Computed minimum direct gaps of crystals that contain oxygen

I ran PBEsol+D3 calculations in GPAW for 15 crystals that contain oxygen, and the table gives their minimum direct gaps. For the structures, I used the result of a relaxation with PBE+D3(BJ) done before these runs. I did not calculate the mean atomic mass. It comes directly from the chemical formula.

| crystal | minimum direct gap (eV) | mean atomic mass (u) |
|---|---|---|
| Bi2Te2O (P4/nmm) | 0.689 | 138 |
| Bi2S2O (P4/nmm) | 0.792 | 100 |
| ZnSn3O4 (I4mm) | 1.826 | 61 |
| Bi3As5O12 (P1) | 2.614 | 60 |
| InClO (Pmmn) | 2.570 | 55 |
| ZnSnO2 (P4mm) | 1.746 | 54 |
| Sb3As5O12 (P1) | 3.279 | 47 |
| ZnI2O6 (P3) | 2.863 | 46 |
| MgSnO2 (Pm) | 1.721 | 44 |
| As5P3O12 (P1) | 3.071 | 33 |
| GaAgH4O4 (P2/m) | 0.931 | 25 |
| BPO4 (I222) | 6.239 | 18 |
| AlHO2 (Pnma) | 5.706 | 15 |
| AlHO2 (Pmn2_1) | 5.780 | 15 |
| Mg2H2O3 (P-3m1) | 3.980 | 14 |

The largest minimum direct gap in the table belongs to BPO4 (6.239 eV), the smallest to Bi2Te2O (0.689 eV). The minimum direct gap and the mean atomic mass tend to move in opposite directions in this set. Against this trend, Bi3As5O12 has a mean atomic mass of 60 u, which is higher than the 25 u of GaAgH4O4, although its minimum direct gap of 2.614 eV is larger than the 0.931 eV of GaAgH4O4. The 3 crystals that contain bismuth have a mean minimum direct gap of 1.365 eV, the others a mean of 3.309 eV.